Crystals that contain indium: minimum direct gaps

The table lists the minimum direct gaps of 14 crystals that contain indium, which we calculate with PBE in CP2K 2026.2. The structures come from a prior relaxation with PBEsol. The mean atomic mass follows from the formula alone and is not a result of the calculations.

| crystal | structure | minimum direct gap (eV) | mean atomic mass (u) |
|---|---|---|---|
| Al2InN3 | P-3m1 | 2.965 | 35.13 |
| YAl2InN4 | I-4 | 2.248 | 39.21 |
| Al2GaInS5O | P1 | 1.562 | 41.48 |
| Al2InP3 | Imm2 | 1.684 | 43.62 |
| YSc3Ga3In2N9 | P31m | 2.054 | 43.81 |
| YIn2BN4 | I4/mmm | 0.609 | 48.17 |
| YScInN3 | I4mm | 0.640 | 48.45 |
| YIn2Cu3O6 | C2/m | 1.047 | 50.43 |
| AlInP2 | R3m | 1.668 | 50.94 |
| Ga4In3N7 | R3m | 0.166 | 51.53 |
| GaIn3N4 | C2/m | 0.977 | 58.78 |
| Cs2InAgF6 | Fm-3m | 2.061 | 60.25 |
| GaInBi2O6 | P-6m2 | 1.967 | 69.85 |
| NbInPb2O6 | Amm2 | 2.835 | 71.81 |

The minimum direct gap ranges from 0.166 eV for Ga4In3N7 to 2.965 eV for Al2InN3. Knowing the minimum direct gap of a crystal here says little about its mean atomic mass. Although the minimum direct gap of YSc3Ga3In2N9 (2.054 eV) is close to that of Cs2InAgF6 (2.061 eV), the two differ clearly in mean atomic mass, with 43.81 u and 60.25 u.